## Calculated densities of states near the Fermi level for crystals of three elements

The densities of states near the Fermi level of 11 crystals of three elements follow. They were calculated with SIESTA, using WC. Structures: relaxed first with PBE, a separate method. The mass column needs no calculation. The formula fixes it.

```
crystal       structure  mean atomic mass (u)  DOS within 0.2 eV of the Fermi level (states/eV per atom)
MnCuP            P4/nmm                    50                                                      0.269
CoNi2Pt            Pmmm                    93                                                      1.240
Ta2Nb3N5           Amm2                    71                                                      0.076
Hg2MoO4          I4/mmm                    80                                                      0.397
FeNi6Pt          P4/mmm                    75                                                      1.253
MnFe4Ni2           R-3m                    57                                                      1.426
VNiSi      half-Heusler                    46                                                      1.319
Al5Ni3Cu2        P4/mmm                    44                                                      0.271
SiGe3Sn2           P3m1                    81                                                      0.062
LaRh2As2         P4/nmm                    99                                                      0.702
Fe5CuPt2           Cmmm                    92                                                      0.799
```

No consistent relation between the density of states near the Fermi level and the mean atomic mass appears in this set. Split the table. The 5 crystals that contain nickel average 1.102 states/eV per atom in density of states near the Fermi level. The others average 0.384 states/eV per atom.